### Calculated values of net spin moment per atom, density of states near the Fermi level and work function across films that contain tellurium

Using LDA as implemented in VASP, we computed the net spin moment per atom, density of states near the Fermi level and work function of 6 films that contain tellurium. The table below summarizes these values. Before these calculations, the structures had been relaxed with PBEsol.

| crystal | crystal structure | film | net moment per atom (μB) | DOS within 0.2 eV of the Fermi level (states/eV per atom) | work function (eV) |
|---|---|---|---|---|---|
| MnPdTe2(10-10) | P-3m1 | 14.3 Å | 0.9 | 0.606 | 4.991 |
| Fe2TeSe(100) | Pmmn | 5.8 Å | 0.7 | 1.159 | 4.909 |
| CrPtTe2(11-20) | P-3m1 | 8.3 Å | 0.7 | 0.696 | 4.829 |
| MnFeTe2(10-10) | P-3m1 | 3.5 Å | 1.4 | 1.398 | 4.768 |
| ZnCrTe2(11-20) | R-3m | 3.9 Å | 1.0 | 0.418 | 4.656 |
| Cr2SbTe(11-20) | P-6m2 | 6.0 Å | 1.6 | 0.626 | 4.645 |

The net spin moment per atom and the work function largely run against each other, so a larger net spin moment per atom mostly comes with a smaller work function. An exception is MnPdTe2(10-10): its net spin moment per atom is larger than that of CrPtTe2(11-20) (0.9 μB against 0.7 μB), yet its work function is larger (4.991 eV against 4.829 eV).